The density, density of states near the Fermi level and volume per atom of crystals that contain tungsten

I ran SCAN calculations in VASP 6.6.1 for 14 crystals that contain tungsten, and the table below gives the density, density of states near the Fermi level and volume per atom that came out of them.

```
crystal,structure,density (g/cm³),DOS within 0.2 eV of the Fermi level (states/eV per atom),volume per atom (Å³)
WAs2,I4/mcm,11.23,0.510,16.443
Nb2W2Mo,I4/mmm,13.15,0.508,16.397
Zr2HfWSi4,Pm,8.39,0.433,16.254
WMo,Ama2,14.68,0.409,15.825
TiW4,R-3m,16.87,0.397,15.421
TiAl6W,Cmmm,5.44,0.210,15.018
Ru2W3Mo,Amm2,15.67,0.745,15.001
NbWSi2Ge2,P4mm,9.00,0.245,14.698
TaWSi2Ge2,P4mm,10.77,0.225,14.554
RhW,WC type,16.57,0.779,14.366
WP,WC type,12.50,0.350,14.271
Ru3W,Pmmm,14.44,0.882,14.005
WSi2,I4/mmm,10.01,0.064,13.273
WN,WC type,16.23,0.486,10.122
```

Between the volume per atom and the density I can see no clear relation in this table. Density here is just the mean atomic mass over the volume per atom. In units of u and Å³, the quotient times 1.6605 gives g/cm³. The largest volume per atom belongs to WAs2 and the smallest volume per atom belongs to WN, with values of 16.443 Å³ and 10.122 Å³.